For 12 crystals that contain selenium, the mean nearest-neighbour distance and Grüneisen parameter given below were calculated with PET-OMAD-S using UPET 0.3.1.

| crystal | mean nearest-neighbour distance (Å) | Grüneisen parameter at 300 K |
|---|---|---|
| K8TeSe3 (Pm-3m) | 3.33 | 1.69 |
| K4SeS (P4/mmm) | 3.22 | 1.30 |
| Ca2TeSe (P4/mmm) | 3.05 | 1.31 |
| Ca3PbSe4 (Pm-3m) | 2.97 | 1.57 |
| CdPb2Se3 (P-3m1) | 2.94 | 2.14 |
| RbLiSe (P4/nmm) | 2.90 | 1.30 |
| KInSe2 (I4/mcm) | 2.82 | 1.54 |
| PdBiSe (P2_13) | 2.64 | 1.56 |
| Mg2TeSe (Cm) | 2.63 | 0.30 |
| MgCdSe2 (R3m) | 2.59 | 0.49 |
| ZnCdSe2 (R3m) | 2.49 | 0.63 |
| Zn3CdSe4 (P-43m) | 2.47 | 0.72 |

A larger mean nearest-neighbour distance tends to go with a larger Grüneisen parameter, although not in every case. K4SeS has a larger mean nearest-neighbour distance than PdBiSe (3.22 Å against 2.64 Å), yet its Grüneisen parameter is smaller, at 1.30 against 1.56. Another counterexample is Mg2TeSe, whose mean nearest-neighbour distance is larger than that of Zn3CdSe4 (2.63 Å against 2.47 Å), while its Grüneisen parameter, at 0.30, is smaller than the 0.72 of Zn3CdSe4. PdBiSe and Mg2TeSe have nearly the same mean nearest-neighbour distance (2.64 Å and 2.63 Å) but clearly different values of the Grüneisen parameter, at 1.56 and 0.30.